Calculated minimum optical phonon frequency, mean nearest-neighbour distance, maximum zone-centre phonon frequency without LO shift and density for crystals that contain hafnium

What follows is a table of minimum optical phonon frequency, mean nearest-neighbour distance, maximum zone-centre phonon frequency without LO shift and density for 14 crystals that contain hafnium, computed with vdW-DF-C09 in SIESTA 5.4.2.

| crystal | structure | min. optical phonon at Γ (cm⁻¹) | mean nearest-neighbour distance (Å) | max. phonon at Γ, no LO shift (cm⁻¹) | density (g/cm³) |
|---|---|---|---|---|---|
| HfNF | half-Heusler | 213 | 2.2225 | 538 | 10.4 |
| HfPtSi | half-Heusler | 187 | 2.6237 | 273 | 12.0 |
| Hf2Ni | antifluorite | 152 | 2.6537 | 190 | 12.0 |
| HfTiN2 | Pmmn | 150 | 2.1688 | 683 | 10.1 |
| HfVN2 | Pmmn | 144 | 2.1291 | 701 | 10.7 |
| ZrHfB2 | P4/mmm | 142 | 2.4188 | 555 | 8.5 |
| Zr3HfN4 | Cmmm | 138 | 2.2613 | 518 | 8.9 |
| ZrHfW2Mo2 | Imm2 | 132 | 2.8179 | 325 | 12.8 |
| Hf2Cu | I4/mmm | 128 | 2.8032 | 165 | 12.9 |
| YZrHf2 | P-6m2 | 51 | 3.1315 | 159 | 9.5 |
| HfPtS4 | P2/m | −87 | 2.4525 | 351 | 7.1 |
| ZrHfPb2O6 | P4mm | −105 | 2.1531 | 799 | 9.1 |
| HfTiPb2O6 | P4/mmm | −228 | 2.1404 | 806 | 9.4 |
| HfMo3N4 | Cmmm | −291 | 2.1738 | 583 | 10.4 |

The highest maximum zone-centre phonon frequency without LO shift in the table belongs to HfTiPb2O6 at 806 cm⁻¹, and the lowest to YZrHf2 at 159 cm⁻¹. Crystals with a higher maximum zone-centre phonon frequency without LO shift mostly have a smaller mean nearest-neighbour distance, though not in every case. An exception shows up with ZrHfW2Mo2, whose maximum zone-centre phonon frequency without LO shift of 325 cm⁻¹ is higher than that of Hf2Ni (190 cm⁻¹). Its mean nearest-neighbour distance, 2.8179 Å, is nonetheless larger than the 2.6537 Å of Hf2Ni. If you see a negative value among the phonon frequencies, it stands for an imaginary frequency. So the structure in this form is not stable. Keep in mind that some of these crystals exist only on paper, and calculations of this kind cannot tell whether each one can be made.